Summary of c-axis Drude plasma energy and formation energy for crystals of space group P4/mmm

The following table gives c-axis Drude plasma energy and formation energy for 7 crystals of space group P4/mmm. These are calculated values, obtained with GPAW 26.7.0 at the PBEsol level.

```
crystal  c-axis Drude plasma energy (eV)  formation energy (eV/atom)
TaRh                                7.57                      -0.474
NbAlCo2                             5.40                      -0.376
HfTiB2                              6.95                      -0.327
TiVGe2                              3.46                      -0.222
TaAl                                6.44                      -0.219
InNiCu2                             5.77                      -0.045
AuBi                                8.48                       0.042
```

The c-axis Drude plasma energy and the formation energy do not appear to be related in any consistent way here. The formation energy ranges from -0.474 eV/atom for TaRh to 0.042 eV/atom for AuBi.